Below you'll find net spin moments per atom for 11 crystals that contain scandium. These are calculated values. I used VASP with LAK. Before these runs, the structures were relaxed with a different method, PBEsol. The mean atomic mass only depends on the formula. It isn't one of the calculated values.

\begin{tabular}{lrr}
\hline
crystal & mean atomic mass (u) & net moment per atom (μB) \\
\hline
SrCaScReO6 (F-43m) & 45.5 & 0.000 \\
ScTiAl2O6 (R3) & 24.3 & 0.100 \\
Ce2YScO6 (P3m1) & 51.0 & 0.200 \\
Sc2CrN2O2 (P-6m2) & 28.8 & 0.232 \\
LuScNiO4 (I4mm) & 48.9 & 0.265 \\
LaScNiO4 (I4mm) & 43.8 & 0.271 \\
ScFeBi2O6 (R3) & 61.5 & 0.500 \\
Sc3AlFe2O9 (Cmmm) & 27.8 & 0.511 \\
ScMn2InO6 (P-3m1) & 36.6 & 0.800 \\
LuScMn2O6 (P-3m1) & 42.6 & 0.800 \\
LaScMn2O6 (P-3m1) & 39.0 & 0.800 \\
\hline
\end{tabular}

Net spin moment per atom and mean atomic mass don't seem related here. Neither one tells you much about the other. I split the table. The 3 crystals that contain manganese average 0.800 μB in net spin moment per atom. The remaining ones average 0.260 μB.